## Table of elastic constant C12, shear modulus, formation energy and minimum optical phonon frequency for crystals that contain indium

Calculated elastic constant C12, shear modulus, formation energy and minimum optical phonon frequency are given here for 12 crystals that contain indium. The method is SevenNet-l3i5, and the program is SevenNet.

| crystal | structure | C12 (GPa) | shear modulus (GPa) | formation energy (eV/atom) | min. optical phonon at Γ (cm⁻¹) |
|---|---|---|---|---|---|
| ScInO3 | R-3 | 137.7 | 65.38 | -2.528 | 131.7 |
| AlGa2InO6 | P-3m1 | 185.1 | 66.79 | -1.969 | 93.9 |
| In2CdSiO6 | R-3 | 134.6 | 65.05 | -1.684 | 93.3 |
| In2CO | P3m1 | 87.3 | 37.09 | -0.186 | 83.8 |
| ScInCdO4 | R3m | 120.2 | 37.37 | -2.059 | 58.2 |
| Ga2InBiO6 | P-3m1 | 120.4 | 56.01 | -1.563 | 58.0 |
| ScGaInN3 | P3m1 | 159.3 | 49.69 | -0.520 | 55.3 |
| InTlP2 | R3m | 26.9 | 28.94 | -0.004 | 51.7 |
| La3InO | Pm-3m | 51.0 | 17.67 | -1.455 | 29.6 |
| InRuSn4 | I4/mcm | 42.9 | 12.82 | -0.053 | -30.8 |
| HfZnIn2O6 | P-6m2 | 176.9 | 31.91 | -1.925 | -33.4 |
| TiInP2 | P4/mmm | 79.2 | 40.14 | -0.419 | -123.0 |

A higher shear modulus mostly goes with a higher minimum optical phonon frequency. This is a tendency, not a strict rule. The tendency fails for TiInP2 and InTlP2. The shear modulus is 40.14 GPa for TiInP2 and 28.94 GPa for InTlP2. The minimum optical phonon frequency is -123.0 cm⁻¹ for TiInP2 and 51.7 cm⁻¹ for InTlP2, so that of TiInP2 is lower. Imaginary phonon frequencies are listed here as negative numbers. Where one appears, the structure is not stable in this form. A calculated crystal need not be one that can be made. Several of these exist only on paper.